Using VASP and PBE+U, we obtained the maximum atomic spin moment, formation energy and band gap on the k-point mesh of 11 crystals that contain cobalt, listed in the table that follows. A gap below 0.1 eV counts as zero. Calculations of this kind do not tell us whether all of these crystals can be made, and some of them exist only on paper.

```
crystal      structure  max. spin moment of an atom (μB)  formation energy (eV/atom)  gap on the k-point mesh (eV)
Eu3Co3Sb4        I-43d                               6.7                      -0.344                          0.00
Cs2LiCo3F12       C2/m                               3.3                      -2.598                          1.96
CaCoF5            C2/c                               3.3                      -3.115                          2.30
Mg2CoO3F          Pnma                               3.0                      -2.498                          1.73
Co2SnPO7            Cm                               2.9                      -1.924                          0.00
Mg2Cr3CoO8        C2/m                               2.9                      -2.431                          2.10
BaSrCo4O8         Imm2                               2.8                      -1.862                          1.26
GaCoF5            Cmcm                               2.8                      -2.637                          3.47
NaCoAs3O9           Cc                               2.8                      -1.669                          1.71
K2CoP2O7       P-42_1m                               2.7                      -2.526                          3.33
NaCa2Co3O6        Fmmm                               1.4                      -1.870                          0.90
```

Cs2LiCo3F12 and GaCoF5 have almost the same formation energy (-2.598 eV/atom and -2.637 eV/atom) but a clearly different band gap on the k-point mesh: 1.96 eV against 3.47 eV. On the whole, the band gap on the k-point mesh falls as the formation energy rises. NaCoAs3O9 and Co2SnPO7 run against this pattern. NaCoAs3O9 has the higher formation energy (-1.669 eV/atom vs. -1.924 eV/atom), and still its band gap on the k-point mesh, 1.71 eV, is larger than the 0.00 eV found for Co2SnPO7. Of the crystals listed, 4 contain fluorine. Their band gap on the k-point mesh averages 2.37 eV, against 1.33 eV for the remaining ones.